For 11 crystals that contain fluorine, the band gaps were calculated with revPBE+D3(BJ) using Quantum ESPRESSO, and the results are collected in the following table. The crystal structures were not relaxed with the method used for the properties but, in a preceding step, with PBE. The mean atomic mass listed in the table is obtained from the formula, not from the calculations.

| crystal | structure | mean atomic mass (u) | band gap (eV) |
|---|---|---|---|
| Ca3MgF8 | Cmmm | 24.71 | 6.800 |
| KNaZn2F6 | Fm-3m | 30.68 | 3.691 |
| CsBe2BO3F2 | R32 | 27.53 | 6.280 |
| CdF2 | fluorite | 50.14 | 3.038 |
| Ca3ZnF8 | Cmmm | 28.13 | 5.327 |
| NaBe2BO3F2 | R32 | 15.31 | 6.008 |
| La2SbBrF2 | P4mm | 86.25 | 0.169 |
| RbBe2BO3F2 | R32 | 22.26 | 6.284 |
| KBe2BO3F2 | R32 | 17.10 | 6.391 |
| La2SbClF2 | P4mm | 78.84 | 0.266 |
| La4Sb2BrClF4 | Pmm2 | 82.54 | 0.223 |

In these crystals, a larger band gap generally goes along with a lower mean atomic mass. The trend does not hold for every pair. For Ca3MgF8 the band gap is 6.800 eV, larger than the 6.008 eV of NaBe2BO3F2, but the mean atomic mass of Ca3MgF8 is 24.71 u, which is higher than the 15.31 u found for NaBe2BO3F2. Of the crystals listed, Ca3MgF8 has the largest band gap (6.800 eV), while the smallest band gap belongs to La2SbBrF2 (0.169 eV). For the 3 crystals that contain lanthanum, the band gap averages 0.219 eV. The remaining entries average 5.477 eV. Whether all of these crystals can be made is not something calculations of this kind can show, and some exist only on paper.